### Crystals of the CsCl type: calculated transverse speed of sound, volume per atom, Young's modulus and bulk modulus

The transverse speed of sound, volume per atom, Young's modulus and bulk modulus shown below for 9 crystals of the CsCl type were calculated with MACE-MPA-0, with every run done in MACE 0.3.16.

```
crystal  transverse speed of sound (km/s)  volume per atom (Å³)  Young's modulus (GPa)  bulk modulus (GPa)
LiPb                                 1.37                22.850                  37.68                30.3
LaZn                                 1.86                26.650                  56.32                43.8
MgRh                                 2.89                15.395                 145.65               106.7
HfCo                                 2.07                15.599                 144.29               145.3
BeNi                                 3.76                 8.977                 226.15               168.3
GaCo                                 2.93                11.966                 200.47               177.8
AlRh                                 3.61                13.513                 266.20               203.8
ZrOs                                 2.80                17.798                 269.10               235.5
FeSi                                 4.85                10.168                 418.46               348.3
```

Crystals with a higher transverse speed of sound tend to have a smaller volume per atom, though not without exceptions. The trend has exceptions. LaZn has a higher transverse speed of sound than LiPb (1.86 km/s against 1.37 km/s), yet its volume per atom, 26.650 Å³, is larger than that of LiPb, 22.850 Å³. Of all the crystals in the table, LaZn has the largest volume per atom (26.650 Å³) and BeNi has the smallest volume per atom (8.977 Å³).